### Table of band gaps for crystals that contain gallium

The following table contains calculated values: the band gaps of 14 crystals that contain gallium, obtained with AM05 in ABINIT 10.8.3. The crystal structures had been relaxed with PBEsol before these calculations. The mean atomic mass is not a result of the calculations. It follows directly from the chemical formula.

| crystal | structure | mean atomic mass (u) | band gap (eV) |
|---|---|---|---|
| AlGaCu2O4 | P-3m1 | 35.97 | 1.35 |
| GaAs | wurtzite | 72.32 | 0.47 |
| Ga3AlN4 | Pm | 36.52 | 2.44 |
| Sc2GaN3 | I4/mmm | 33.61 | 0.35 |
| Al3GaO6 | R3 | 24.67 | 4.83 |
| ScGaInN3 | P3m1 | 45.25 | 1.55 |
| AlGa3Sb2P2 | Pmm2 | 67.70 | 0.28 |
| GaIn3O6 | R3 | 51.02 | 1.38 |
| Al2GaAs3 | P3m1 | 58.08 | 1.10 |
| GaInN2 | R3m | 53.14 | 0.26 |
| Sc3GaO6 | R3 | 30.06 | 4.31 |
| GaInSb2 | R3m | 107.02 | 0.00 |
| GaN | wurtzite | 41.87 | 1.97 |
| GaInP2 | R3m | 61.62 | 0.70 |

On the whole, the crystals with the higher mean atomic mass are those with the smaller band gap. Not every pair follows this pattern. For GaIn3O6 the mean atomic mass is 51.02 u and for Sc2GaN3 it is 33.61 u, so GaIn3O6 has the higher mean atomic mass, yet the band gap of GaIn3O6, 1.38 eV, is larger than the 0.35 eV of Sc2GaN3. Of the crystals listed, Al3GaO6 has the largest band gap, 4.83 eV, and GaInSb2 the smallest, 0.00 eV. The 4 crystals that contain oxygen have a mean band gap of 2.97 eV, while the others have one of 0.91 eV.